For 9 sheets that contain sulfur I calculated band gap, energy above the bulk, effective hole mass and effective electron mass with r2SCAN+D3(BJ). The runs were done in VASP, and the results are in the table.

| crystal | form | band gap (eV) | energy above the bulk (J/m²) | hole mass (mₑ) | electron mass (mₑ) |
|---|---|---|---|---|---|
| W2TeSe2S | single layer | 1.571 | 0.451 | 0.5 | 0.4 |
| Cu2SO4 | single layer | 2.416 | 0.609 | 2.1 | 0.9 |
| Hf2SnS6 | 2 layers | 1.365 | 0.319 | 0.4 | 0.5 |
| TiPt2Se4S2 | 2 layers | 0.523 | 0.435 | 0.4 | 1.0 |
| Mo4Se7S | single layer | 1.587 | 0.434 | 0.6 | 0.5 |
| ZrHf3Se3S5 | single layer | 1.070 | 0.328 | 0.2 | 0.4 |
| Zr2Se3S | single layer | 0.895 | 0.336 | 0.2 | 0.4 |
| Sn4TeSe4S3 | single layer | 1.012 | 0.284 | 0.4 | 0.3 |
| ZrS2 | 2 layers | 1.461 | 0.350 | 0.3 | 0.5 |

As a rule, effective hole mass and band gap go up together here: a larger effective hole mass mostly comes with a larger band gap. The tendency breaks for TiPt2Se4S2 and ZrHf3Se3S5. Although the effective hole mass of TiPt2Se4S2 (0.4 mₑ) is larger than that of ZrHf3Se3S5 (0.2 mₑ), the band gap of TiPt2Se4S2 (0.523 eV) is smaller than that of ZrHf3Se3S5 (1.070 eV).